Calculated values (LDA, CP2K) of the net spin moments per atom for 7 crystals that contain vanadium follow. Relaxation of the structures was done first, with rVV10. The formula alone determines the mean atomic mass given in the table.

| crystal | net moment per atom (μB) | mean atomic mass (u) |
|---|---|---|
| VGe2BiS5 (P3m1) | 0.222 | 62.83 |
| VTe2 (CdI2 type) | 0.396 | 102.05 |
| VGe2PS5 (P3m1) | 0.201 | 43.05 |
| VSnS4 (C2/m) | 0.109 | 49.65 |
| VGe2SbS5 (P3m1) | 0.222 | 53.14 |
| V2Pb2Te5 (P-3m1) | 0.462 | 128.25 |
| VGe2AsS5 (P3m1) | 0.222 | 47.94 |

Net spin moment per atom and mean atomic mass tend to rise together in this table. VGe2PS5 goes against this: its net spin moment per atom is larger than that of VSnS4 (0.201 μB against 0.109 μB), yet its mean atomic mass is lower (43.05 u against 49.65 u). Averaged over the 4 crystals that contain germanium, the net spin moment per atom is 0.217 μB. For the remaining crystals it is 0.322 μB. Net spin moment per atom ranges from 0.109 μB for VSnS4 to 0.462 μB for V2Pb2Te5.